Computed band gaps of crystals that contain selenium

We calculated the band gaps of 8 crystals that contain selenium with LDA, using Quantum ESPRESSO, and collected the results in the table below. We took structures that had already been relaxed with PBE+D3(BJ). We list the mean atomic mass for reference. It is taken from the formula rather than computed.

```
crystal,band gap (eV),mean atomic mass (u)
Mo3SeS5 (Cm),0.65,58.6
ZrSnSe2S2 (P3m1),0.45,72.0
Mo2Se3S (P3m1),0.60,76.8
NbVSe5 (Pm),0.29,77.0
V2TeSe3 (P3m1),0.00,77.7
ReSeS (P-6m2),0.00,99.1
Ta2Se3S (Pm),0.00,105.1
ReW3Se8 (Pmm2),0.00,114.1
```

The band gap and the mean atomic mass mostly move in opposite directions here. A crystal with a larger band gap usually has a lower mean atomic mass. For Mo2Se3S against ZrSnSe2S2 it works the other way: the larger band gap belongs to Mo2Se3S (0.60 eV against 0.45 eV), but the mean atomic mass of Mo2Se3S is higher (76.8 u against 72.0 u). On average, the band gap is 0.34 eV for the 5 crystals that contain sulfur and 0.10 eV for all others.